The table lists band gap, volume per atom and density of states near the Fermi level for 17 crystals of space group C2, all calculated with PBEsol in the unnamed plane-wave code.

```json
[
  {"crystal": "NiPd5C2", "band gap (eV)": 0.0, "volume per atom (Å³)": 12.298, "DOS within 0.2 eV of the Fermi level (states/eV per atom)": 0.5},
  {"crystal": "Pd5PtC2", "band gap (eV)": 0.0, "volume per atom (Å³)": 12.886, "DOS within 0.2 eV of the Fermi level (states/eV per atom)": 0.5},
  {"crystal": "Fe2Cu2Te3S", "band gap (eV)": 0.0, "volume per atom (Å³)": 21.133, "DOS within 0.2 eV of the Fermi level (states/eV per atom)": 0.8},
  {"crystal": "TiWSi2Ge2", "band gap (eV)": 0.0, "volume per atom (Å³)": 14.372, "DOS within 0.2 eV of the Fermi level (states/eV per atom)": 0.4},
  {"crystal": "AgAu2Pt3", "band gap (eV)": 0.0, "volume per atom (Å³)": 15.870, "DOS within 0.2 eV of the Fermi level (states/eV per atom)": 0.7},
  {"crystal": "ZrPtSi2Ge2", "band gap (eV)": 0.0, "volume per atom (Å³)": 16.149, "DOS within 0.2 eV of the Fermi level (states/eV per atom)": 0.5},
  {"crystal": "NbNiSi2Ge2", "band gap (eV)": 0.0, "volume per atom (Å³)": 14.477, "DOS within 0.2 eV of the Fermi level (states/eV per atom)": 0.6},
  {"crystal": "Cd2Pb2Sb3P", "band gap (eV)": 0.0, "volume per atom (Å³)": 33.171, "DOS within 0.2 eV of the Fermi level (states/eV per atom)": 0.1},
  {"crystal": "TiNbSi3Ge", "band gap (eV)": 0.0, "volume per atom (Å³)": 14.482, "DOS within 0.2 eV of the Fermi level (states/eV per atom)": 0.3},
  {"crystal": "AlGaCu2Se2O2", "band gap (eV)": 0.0, "volume per atom (Å³)": 15.674, "DOS within 0.2 eV of the Fermi level (states/eV per atom)": 0.1},
  {"crystal": "TiNbSi2Ge2", "band gap (eV)": 0.0, "volume per atom (Å³)": 14.884, "DOS within 0.2 eV of the Fermi level (states/eV per atom)": 0.3},
  {"crystal": "AuPd5C2", "band gap (eV)": 0.0, "volume per atom (Å³)": 13.162, "DOS within 0.2 eV of the Fermi level (states/eV per atom)": 0.3},
  {"crystal": "AuPtSn6Bi2", "band gap (eV)": 0.0, "volume per atom (Å³)": 25.293, "DOS within 0.2 eV of the Fermi level (states/eV per atom)": 0.4},
  {"crystal": "ZrTiSi3Ge", "band gap (eV)": 0.0, "volume per atom (Å³)": 15.461, "DOS within 0.2 eV of the Fermi level (states/eV per atom)": 0.3},
  {"crystal": "HfTiSi2Ge2", "band gap (eV)": 0.0, "volume per atom (Å³)": 15.616, "DOS within 0.2 eV of the Fermi level (states/eV per atom)": 0.3},
  {"crystal": "AgAuSn6Bi2", "band gap (eV)": 0.0, "volume per atom (Å³)": 25.988, "DOS within 0.2 eV of the Fermi level (states/eV per atom)": 0.5},
  {"crystal": "TiTaSi2Ge2", "band gap (eV)": 0.0, "volume per atom (Å³)": 14.837, "DOS within 0.2 eV of the Fermi level (states/eV per atom)": 0.3}
]
```

No clear relation between density of states near the Fermi level and volume per atom shows up in this table. At the top of the range sits Cd2Pb2Sb3P, with a volume per atom of 33.171 Å³. NiPd5C2 is at the bottom with 12.298 Å³.